Let me start with what is in the table: 6 crystals that contain oxygen and their electronic permittivity, birefringence and mean nearest-neighbour distance, each value from a VASP 6.6.1 calculation with PBE.

| crystal | electronic relative permittivity | birefringence, extraordinary less ordinary index | mean nearest-neighbour distance (Å) |
|---|---|---|---|
| NaLiMgC2O6 (R3) | 2.48 | -0.17 | 1.5177 |
| CsLiCrO4 (F-43m) | 2.69 | 0.00 | 1.9459 |
| Li6TeO6 (R-3) | 3.06 | 0.04 | 1.9245 |
| Sr2TiSnO6 (I4/m) | 5.00 | 0.02 | 2.1172 |
| La2MgTiO6 (R-3) | 5.22 | -0.07 | 2.0668 |
| CaBi2O4 (spinel) | 5.45 | 0.00 | 2.3377 |

Of all the crystals here, CaBi2O4 gives the largest mean nearest-neighbour distance, 2.3377 Å, and NaLiMgC2O6 the smallest mean nearest-neighbour distance, 1.5177 Å. Most of the time, the crystal with the higher electronic permittivity is also the one with the larger mean nearest-neighbour distance. Take Li6TeO6 and CsLiCrO4, though. The electronic permittivity of Li6TeO6 is higher, 3.06 to 2.69, but its mean nearest-neighbour distance, at 1.9245 Å, is smaller than the 1.9459 Å of CsLiCrO4.